We report the Poisson's ratio and transverse speed of sound of 16 crystals of space group R-3m, calculated at the PBEsol level with VASP 6.6.1. The mean atomic mass comes from the formula alone and needs no calculation.

```
crystal	Poisson's ratio	transverse speed of sound (km/s)	mean atomic mass (u)
Bi	0.334	1.20	209
CaPbF4	0.343	2.20	54
Y2C	0.309	2.41	63
TiNiSi4	0.260	4.39	36
NaP3	0.440	1.03	29
AgBiSe2	0.354	1.64	119
Cs2Ge2O3	0.203	2.12	66
Ba2BrN	0.310	1.86	92
K3Cu3As2	0.294	1.83	57
Ni3Pb2Se2	0.329	1.68	107
LaTlSe2	0.279	1.76	125
CsNaI2O8	0.311	1.24	45
SiGe	0.218	3.79	50
HfNiSi4	0.285	3.37	58
PbCN2	0.367	1.76	62
ZrNiSi4	0.273	4.01	44
```

Among these crystals, TiNiSi4 has the highest transverse speed of sound (4.39 km/s) and NaP3 the lowest (1.03 km/s). As a general tendency, the Poisson's ratio is lower in crystals whose transverse speed of sound is higher. Compare CaPbF4 and LaTlSe2: the transverse speed of sound is higher for CaPbF4 (2.20 km/s against 1.76 km/s), while the Poisson's ratio of CaPbF4 is higher (0.343 against 0.279). For the 4 crystals that contain silicon, the transverse speed of sound averages 3.89 km/s. The other crystals average 1.73 km/s.